**Electron mean free path at 300 K, c-axis phonon-limited resistivity at 300 K and density of crystals of space group P-3m1 that contain rhodium: calculated values**

Calculations with PBEsol in the unnamed plane-wave code were made for 6 crystals of space group P-3m1 that contain rhodium, and the electron mean free path at 300 K, c-axis phonon-limited resistivity at 300 K and density obtained from them are listed below.

```
crystal,electron mean free path at 300 K (nm),c-axis phonon-limited resistivity at 300 K (μΩ cm),density (g/cm³)
AuRhSn2,9,22.85,10.984
In3Rh2,8,18.47,9.685
PtRh,4,15.65,17.216
RhRu,7,11.62,12.608
CuRh,7,11.00,10.915
Al3Ni2Rh,12,10.14,6.776
```

The electron mean free path at 300 K and the density largely ran against each other: a longer electron mean free path at 300 K usually came with a lower density. This did not hold for AuRhSn2 and In3Rh2. The electron mean free path at 300 K of AuRhSn2 was longer (9 nm against 8 nm), while its density was higher (10.984 g/cm³ against 9.685 g/cm³). Of all the crystals listed, PtRh had the highest density and Al3Ni2Rh the lowest.